Point defects in crystals that contain gallium and their calculated maximum shift of a host atom and maximum gap near the Fermi level

We calculated the maximum shift of a host atom and maximum gap near the Fermi level of 13 point defects in crystals that contain gallium with LDA as implemented in CP2K, and the table that follows reports the values obtained.

| crystal | crystal structure | defect | max. shift of a host atom (Å) | max. gap near the Fermi level (eV) |
|---|---|---|---|---|
| Al2GaInSe6 | R3 | Se vacancy (site 1 of 2), cell of 29 atoms | 1.233 | 0.65 |
| Al2Ga3BSb5As | Cm | B interstitial, cell of 25 atoms | 0.717 | 0.24 |
| Ga4TeSeS2 | P3m1 | H interstitial, cell of 33 atoms | 0.701 | 0.24 |
| GaAlSb2 | Pm | Ga vacancy (site 2 of 3), cell of 23 atoms | 0.344 | 0.39 |
| Al3Ga4Sb7 | Cm | Sb-on-Ga antisite (site 4 of 4), cell of 42 atoms | 0.292 | 0.33 |
| Al2GaAs3 | P3m1 | Al vacancy (site 2 of 2), cell of 23 atoms | 0.255 | 0.81 |
| GaN | zinc blende | H interstitial, cell of 33 atoms | 0.222 | 1.79 |
| GaIn3Se3S | P3m1 | In-on-Ga antisite, cell of 32 atoms | 0.173 | 0.37 |
| GaIn5P6 | P-4m2 | Ga-on-In antisite (site 3 of 3), cell of 24 atoms | 0.142 | 0.56 |
| Ga2AsP | P-4m2 | Ga-on-P antisite, cell of 32 atoms | 0.079 | 0.55 |
| GaInSe2 | P-6m2 | F interstitial, cell of 33 atoms | 0.070 | 0.31 |
| Ga2In2AsP3 | R3m | P-on-As antisite, cell of 32 atoms | 0.066 | 0.24 |
| Ga3AlAs4 | P3m1 | Ga-on-Al antisite, cell of 32 atoms | 0.006 | 0.58 |

Across this table, the maximum gap near the Fermi level and the maximum shift of a host atom show no clear relation to each other.